## Calculated maximum shift of a host atom and defect formation energy for copper interstitials

The table below lists the maximum shift of a host atom and defect formation energy of 8 copper interstitials, all calculated with rev-vdW-DF2 in VASP 6.6.1.

```json
[
  {"crystal": "PbBi2Te4", "crystal structure": "R3m", "defect": "Cu interstitial, cell of 29 atoms", "max. shift of a host atom (Å)": 0.30, "defect formation energy (eV)": 0.63},
  {"crystal": "Mo4Te7S", "crystal structure": "P3m1", "defect": "Cu interstitial, cell of 37 atoms", "max. shift of a host atom (Å)": 0.37, "defect formation energy (eV)": 0.76},
  {"crystal": "Pb2SeS", "crystal structure": "P4/nmm", "defect": "Cu interstitial, cell of 33 atoms", "max. shift of a host atom (Å)": 0.25, "defect formation energy (eV)": 1.20},
  {"crystal": "MoS2", "crystal structure": "P6_3/mmc", "defect": "Cu interstitial, cell of 25 atoms", "max. shift of a host atom (Å)": 0.18, "defect formation energy (eV)": 1.38},
  {"crystal": "WTe2", "crystal structure": "P6_3/mmc", "defect": "Cu interstitial, cell of 25 atoms", "max. shift of a host atom (Å)": 0.34, "defect formation energy (eV)": 1.40},
  {"crystal": "WMoTe4", "crystal structure": "P-6m2", "defect": "Cu interstitial, cell of 25 atoms", "max. shift of a host atom (Å)": 0.26, "defect formation energy (eV)": 1.45},
  {"crystal": "W2Mo2Te3Se5", "crystal structure": "P3m1", "defect": "Cu interstitial, cell of 37 atoms", "max. shift of a host atom (Å)": 0.18, "defect formation energy (eV)": 1.72},
  {"crystal": "MgCl2", "crystal structure": "CdI2 type", "defect": "Cu interstitial, cell of 28 atoms", "max. shift of a host atom (Å)": 0.12, "defect formation energy (eV)": 4.05}
]
```

The highest defect formation energy belongs to the Cu interstitial in MgCl2 (4.05 eV), the lowest defect formation energy to the Cu interstitial in PbBi2Te4 (0.63 eV). The maximum shift of a host atom and the defect formation energy broadly run against each other here. Where the maximum shift of a host atom is larger, the defect formation energy is mostly lower. The tendency does not hold for the Cu interstitial in WTe2 and the Cu interstitial in Pb2SeS. The maximum shift of a host atom of the Cu interstitial in WTe2 is larger, 0.34 Å compared with 0.25 Å, but its defect formation energy, 1.40 eV, is higher than that of the Cu interstitial in Pb2SeS, 1.20 eV. Of the crystals in the table, 5 contain tellurium. Their mean defect formation energy is 1.19 eV, while the others have a mean of 2.21 eV.

These are neutral defects. Their energies are taken relative to the pure elements, with which atoms are exchanged.